## Calculated density of states near the Fermi level and work function for films that contain germanium

For this table we calculated the density of states near the Fermi level and work function of 8 films that contain germanium, using LDA as implemented in CP2K. The geometries going into these calculations come from a prior relaxation with PBEsol.

```
crystal          crystal structure                     film  DOS within 0.2 eV of the Fermi level (states/eV per atom)  work function (eV)
Si5Ge4C(11-20)                 R3m                    7.5 Å                                                       0.25                4.82
GeSb2Te4(10-11)               R-3m                    7.3 Å                                                       0.48                4.80
Ni9Si16Ge2(311)                  –  15 Å, Ge at the surface                                                       0.20                4.72
Si3GeC2(100)                 I-4m2                    9.8 Å                                                       0.13                4.60
MnCoGe(11-20)             P6_3/mmc                    4.0 Å                                                       0.88                4.47
MgMn2ZnGe2(100)                  –   8 Å, Zn at the surface                                                       0.66                4.30
MnNi2Ge(110)               Heusler                    4.0 Å                                                       0.66                4.19
YTiGe(100)                  P4/nmm                    8.0 Å                                                       1.29                3.61
```

The work function mostly runs against the density of states near the Fermi level: when the density of states near the Fermi level is higher, the work function is usually smaller. One exception is Si5Ge4C(11-20). Its density of states near the Fermi level is higher than that of Si3GeC2(100) (0.25 states/eV per atom against 0.13 states/eV per atom), yet its work function is larger (4.82 eV against 4.60 eV).